Computed ionisation energy, mean nearest-neighbour distance and band gap across films with (101) faces

Calculations with PBEsol in VASP provided the ionisation energy, mean nearest-neighbour distance and band gap of 10 films with (101) faces, which are summarized in the table below.

```
crystal        crystal structure                    film  ionisation energy (eV)  mean nearest-neighbour distance (Å)  band gap (eV)
SrFe2As2(101)             I4/mmm                   3.7 Å                    4.54                                2.435           0.26
Bi2TeO2(101)              I4/mmm                  11.4 Å                    3.96                                2.408           0.57
BaZn2As2(101)             I4/mmm                   7.8 Å                    4.49                                2.635           0.61
Ba3In2O6(101)             I4/mmm                  12.3 Å                    4.54                                2.236           1.03
InTlSe2(101)              I4/mcm                   7.8 Å                    4.96                                2.685           1.31
ScAlN2(101)             I4_1/amd                   7.7 Å                    3.39                                1.971           1.32
Bi2SeO2(101)              I4/mmm                   3.7 Å                    5.14                                2.277           1.70
KAlTe2(101)               I4/mcm                  10.7 Å                    4.78                                2.802           1.90
TiO2(101)                      –  10 Å, O at the surface                    6.75                                1.841           2.09
ZrGeO4(101)               I4_1/a                   4.4 Å                    7.06                                1.799           3.29
```

Among these crystals, ZrGeO4(101) has the highest ionisation energy (7.06 eV), while ScAlN2(101) has the lowest (3.39 eV). The band gap and the ionisation energy tend to rise together: a larger band gap usually comes with a higher ionisation energy. Not every pair follows the rule. For ScAlN2(101) the band gap is 1.32 eV and for SrFe2As2(101) it is 0.26 eV, yet the ionisation energy of ScAlN2(101) (3.39 eV) is lower than that of SrFe2As2(101) (4.54 eV). Crystals that contain oxygen, of which there are 5, show a mean ionisation energy of 5.49 eV, while the other crystals average 4.43 eV. InTlSe2(101) and ScAlN2(101) have nearly the same band gap (1.31 eV and 1.32 eV), but their ionisation energy differs clearly: 4.96 eV against 3.39 eV.